**Bulk modulus, density, shear modulus and mean nearest-neighbour distance computed for a set of crystals that contain bismuth**

The table lists the bulk modulus, density, shear modulus and mean nearest-neighbour distance of 11 crystals that contain bismuth, calculated with MACE-MPA-0+D3(BJ) in MACE 0.3.16.

| crystal | bulk modulus (GPa) | density (g/cm³) | shear modulus (GPa) | mean nearest-neighbour distance (Å) |
|---|---|---|---|---|
| GaBiO3 (cubic perovskite) | 192.13 | 9.3 | 84.87 | 2.10 |
| GaBiO3 (R32) | 148.28 | 8.3 | 40.87 | 2.09 |
| TaPb2BiO6 (C2/m) | 128.63 | 9.9 | 38.42 | 2.15 |
| CdBiClO2 (P2_1/m) | 51.63 | 6.8 | 20.59 | 2.26 |
| BiSbTe2Se (P2/m) | 34.08 | 7.1 | 17.96 | 3.01 |
| Bi2SeS2 (P2/m) | 38.46 | 7.0 | 17.63 | 2.80 |
| Bi2Sb6Te6SeS5 (Pm) | 35.68 | 6.3 | 16.93 | 2.88 |
| Bi4Te3S3 (P2/m) | 37.65 | 7.3 | 16.72 | 2.87 |
| Bi4TeSe2S3 (P2/m) | 36.77 | 7.2 | 15.82 | 2.83 |
| InBi2SbTe6 (Pm) | 34.62 | 7.3 | 15.10 | 3.02 |
| Bi4Te3Se2S (Pm) | 30.56 | 7.6 | 14.78 | 2.93 |

- The highest shear modulus was found for GaBiO3 (cubic perovskite), at 84.87 GPa. The lowest shear modulus belonged to Bi4Te3Se2S, at 14.78 GPa.
- A higher bulk modulus generally went together with a higher shear modulus.
- Bi4Te3S3 was an exception when compared with BiSbTe2Se. Its bulk modulus was higher, 37.65 GPa against 34.08 GPa, and yet its shear modulus was lower, 16.72 GPa against 17.96 GPa.
- The mean shear modulus was 46.19 GPa for the 4 crystals that contain oxygen, and 16.42 GPa for the rest.